The table lists the formation energy, density and mean nearest-neighbour distance of 9 crystals of space group P-43m that contain copper, calculated with PET-OMat-S in UPET 0.3.1.

```
crystal      formation energy (eV/atom)  density (g/cm³)  mean nearest-neighbour distance (Å)
TaCu3S4                         -0.6314            4.908                                 2.34
CuAg3Cl4                        -0.5728            4.325                                 2.45
TaCu3Se4                        -0.5182            6.116                                 2.46
Al4Ni5Cu7                       -0.2949            7.406                                 2.47
Mg3Cu3As4                       -0.1414            4.614                                 2.52
Zn3Cu3P4                         0.0329            5.021                                 2.38
Cu7Ag4AuSn4                      0.0436            9.650                                 2.75
Mg3Cu3Bi4                        0.1686            6.626                                 2.79
Cu4OsN4                          0.5762            8.041                                 1.97
```

The mean nearest-neighbour distance ranges from 1.97 Å for Cu4OsN4 to 2.79 Å for Mg3Cu3Bi4. No clear trend links the formation energy to the mean nearest-neighbour distance across these crystals.